Shear modulus, density of states near the Fermi level and Poisson's ratio across crystals of space group I4/mmm that contain silicon

The 6 crystals of space group I4/mmm that contain silicon in the table below are compared by their shear modulus, density of states near the Fermi level and Poisson's ratio. Every entry is a calculated value, obtained with r2SCAN as implemented in the unnamed plane-wave code.

\begin{tabular}{lrrr}
\hline
crystal & shear modulus (GPa) & DOS within 0.2 eV of the Fermi level (states/eV per atom) & Poisson's ratio \\
\hline
WSi2 & 209 & 0.07 & 0.15 \\
MoSi2 & 197 & 0.07 & 0.15 \\
NbSi2 & 141 & 0.29 & 0.19 \\
VSi2 & 139 & 0.38 & 0.20 \\
Nb2Si2C3 & 97 & 0.47 & 0.30 \\
TiCo2Si2 & 103 & 0.48 & 0.28 \\
\hline
\end{tabular}

Read row by row, the table suggests that the Poisson's ratio mostly follows the density of states near the Fermi level upward. The trend fails for TiCo2Si2 against Nb2Si2C3: TiCo2Si2 leads in density of states near the Fermi level (0.48 states/eV per atom against 0.47 states/eV per atom), but its Poisson's ratio is lower (0.28 against 0.30).